# Calculated band gap and ionisation energy for films that contain cadmium

The table below lists the band gap and ionisation energy of 13 films that contain cadmium, which I calculated with HSE06@PBE in GPAW. Before these calculations, all structures had been relaxed with r2SCAN.

<table>
<tr><th>crystal</th><th>crystal structure</th><th>film</th><th>band gap (eV)</th><th>ionisation energy (eV)</th></tr>
<tr><td>BeCdSn2P4(100)</td><td>I-4</td><td>14.2 Å</td><td>0.530</td><td>5.03</td></tr>
<tr><td>BaCd2As2(10-11)</td><td>P-3m1</td><td>6.9 Å</td><td>1.069</td><td>4.49</td></tr>
<tr><td>CdGeP2(110)</td><td>I-42d</td><td>8.1 Å</td><td>1.595</td><td>5.80</td></tr>
<tr><td>CdPbSeS(10-10)</td><td>P6_3mc</td><td>3.6 Å</td><td>2.088</td><td>5.59</td></tr>
<tr><td>ZnCdSeS(010)</td><td>Pmc2_1</td><td>21.1 Å</td><td>2.136</td><td>6.26</td></tr>
<tr><td>Cd3TeSe2(110)</td><td>Cmc2_1</td><td>8.7 Å</td><td>2.203</td><td>6.13</td></tr>
<tr><td>Cd3Se2S(100)</td><td>I-4m2</td><td>8.6 Å</td><td>2.206</td><td>6.35</td></tr>
<tr><td>CdSe(110)</td><td>zinc blende</td><td>6.5 Å</td><td>2.223</td><td>6.19</td></tr>
<tr><td>Cd6TeS5(100)</td><td>C2</td><td>6.3 Å</td><td>2.291</td><td>6.14</td></tr>
<tr><td>MgCd2Te2Se(010)</td><td>Cm</td><td>9.0 Å</td><td>2.517</td><td>6.12</td></tr>
<tr><td>CdZnS2(11-20)</td><td>R3m</td><td>5.9 Å</td><td>3.027</td><td>6.68</td></tr>
<tr><td>ZnCdSe2(11-20)</td><td>P3m1</td><td>4.1 Å</td><td>3.290</td><td>6.65</td></tr>
<tr><td>CsCdBr3(10-10)</td><td>P6_3/mmc</td><td>6.6 Å</td><td>4.330</td><td>6.51</td></tr>
</table>

Band gap and ionisation energy broadly move together. Most crystals with a larger band gap also have a higher ionisation energy. I find that MgCd2Te2Se(010) and ZnCdSeS(010) break the tendency. MgCd2Te2Se(010) has the larger band gap (2.517 eV to 2.136 eV), while its ionisation energy, 6.12 eV, is lower than that of ZnCdSeS(010), 6.26 eV. Mean ionisation energy: 6.53 eV for the 3 crystals that contain zinc, 5.83 eV for the others.